**Table of density, elastic constant C12 and elastic constant C44 for crystals of space group P4mm**

The table lists the density, elastic constant C12 and elastic constant C44 of 12 crystals of space group P4mm. All values were calculated with PET-OMAD-S in UPET 0.3.1.

| crystal | density (g/cm³) | C12 (GPa) | C44 (GPa) |
|---|---|---|---|
| Ta2CuRu | 14.51 | 214.7 | 105.6 |
| CrReO6 | 5.48 | 157.4 | 49.8 |
| Al3NiPtRh | 9.27 | 147.0 | 101.7 |
| Hf2Zn3Rh3 | 11.68 | 118.3 | 60.7 |
| Hf2Si2PBr | 8.44 | 84.2 | 92.5 |
| BaNbAg2Sb4 | 7.83 | 71.1 | 25.1 |
| CsLuScAsC | 4.88 | 42.7 | 1.9 |
| SrHg2AsP | 7.22 | 20.6 | 0.3 |
| CaSc2Sn2 | 3.63 | 6.3 | 5.4 |
| K2Ca2SbAs | 2.80 | 4.6 | 6.7 |
| CaSc2Ge2 | 3.12 | 3.2 | 2.3 |
| CaSc2Si2 | 2.14 | 2.3 | 2.0 |

There is a positive tendency. Where the elastic constant C44 is higher, the elastic constant C12 is mostly higher too. An exception: K2Ca2SbAs has a higher elastic constant C44 than CsLuScAsC (6.7 GPa against 1.9 GPa). Its elastic constant C12 is lower all the same (4.6 GPa against 42.7 GPa). The elastic constant C44 ranges from 0.3 GPa for SrHg2AsP to 105.6 GPa for Ta2CuRu. Series: CaSc2Si2 2.0 GPa, CaSc2Ge2 2.3 GPa, CaSc2Sn2 5.4 GPa. One element is replaced by the next one down its group. Each time the elastic constant C44 grows.